The net spin moment per atom and mean nearest-neighbour distance of crystals that contain potassium

Calculations with PBEsol in VASP 6.6.1 have given us the net spin moment per atom and mean nearest-neighbour distance of 10 crystals that contain potassium, which are set out in the table below.

```
crystal            net moment per atom (μB)  mean nearest-neighbour distance (Å)
KGdS2 (R-3m)                           1.75                                2.864
KEuAu2As2 (P-3m1)                      1.09                                2.801
KMnAgS2 (I-4m2)                        1.00                                2.687
KFeCl3 (Pnma)                          0.80                                2.546
KZr2FeO6 (P4/mmm)                      0.50                                2.186
K2CrAgBr6 (Fm-3m)                      0.30                                2.759
K2MoCl6 (Fm-3m)                        0.22                                2.603
KVCuN2 (P-4m2)                         0.17                                2.133
K2TiCoO4 (Pmm2)                        0.03                                2.066
KVO2 (C2/m)                            0.00                                2.168
```

Of all the entries, KGdS2 shows the largest mean nearest-neighbour distance, namely 2.864 Å, and K2TiCoO4 the smallest, namely 2.066 Å. In most cases, the crystals whose net spin moment per atom is larger are also those whose mean nearest-neighbour distance is larger. This tendency does not hold everywhere. KFeCl3 has a larger net spin moment per atom than K2CrAgBr6 (0.80 μB against 0.30 μB), yet its mean nearest-neighbour distance of 2.546 Å is smaller than the 2.759 Å of K2CrAgBr6. KZr2FeO6 and K2MoCl6 form a further exception: KZr2FeO6 has the larger net spin moment per atom of the two (0.50 μB against 0.22 μB), yet its mean nearest-neighbour distance of 2.186 Å is smaller than the 2.603 Å of K2MoCl6.